### Calculated change in volume per atom and distance to the site's neighbours for point defects in crystals that contain tin

We calculated the change in volume per atom and distance to the site's neighbours of 15 point defects in crystals that contain tin. The method was PBEsol. The program was GPAW. The results are collected in the table below.

```
crystal      crystal structure                                             defect  change in volume (%)  mean distance to neighbours (Å)
Ca2Sn3Pb3                P-4m2                                              25% Y                -0.973                             3.35
Zr10AlGaSn6              P-31m                                              5% Hf                -0.105                             3.00
Sn2TeSe                   R-3m                                             25% As                -2.199                             2.91
CuAg2Sn                     Pm                                             25% Au                 2.367                             2.90
CuAuSn2                  P-3m1                                             25% Hg                 2.214                             2.86
Si2GeSn                   P3m1                                             25% In                 4.839                             2.76
Si3Ge2Sn                  P3m1                                           16.7% Pb                 0.458                             2.61
GeSn                      P3m1                         Ga-doped, cell of 32 atoms                -1.618                             2.53
TiFe2Sn                Heusler                                           12.5% Al                -1.201                             2.52
Si3Ge3Sn2                 P3m1                                           16.7% As                 1.450                             2.47
Si5Ge4Sn3                 P3m1                                           11.1% Ga                -1.373                             2.45
Ge7Sn                       Cm                         Ga-doped, cell of 32 atoms                -1.716                             2.45
MgSnN2                     R3m                          S-doped, cell of 28 atoms                 4.052                             2.42
Cu2ZnSnS4                  I-4  12.5% Mn, −0.8% biaxial strain in the (001) plane                 1.191                             2.34
Si6GeSn2C7                P3m1                                            14.3% P                 7.204                             2.23
```

The distance to the site's neighbours is largest for Ca2Sn3Pb3 with 25% Y. Its value is 3.35 Å. The distance to the site's neighbours is smallest for Si6GeSn2C7 with 14.3% P. Its value is 2.23 Å. The change in volume per atom and the distance to the site's neighbours do not follow each other in any clear way. Knowing one does not tell you the other in this table.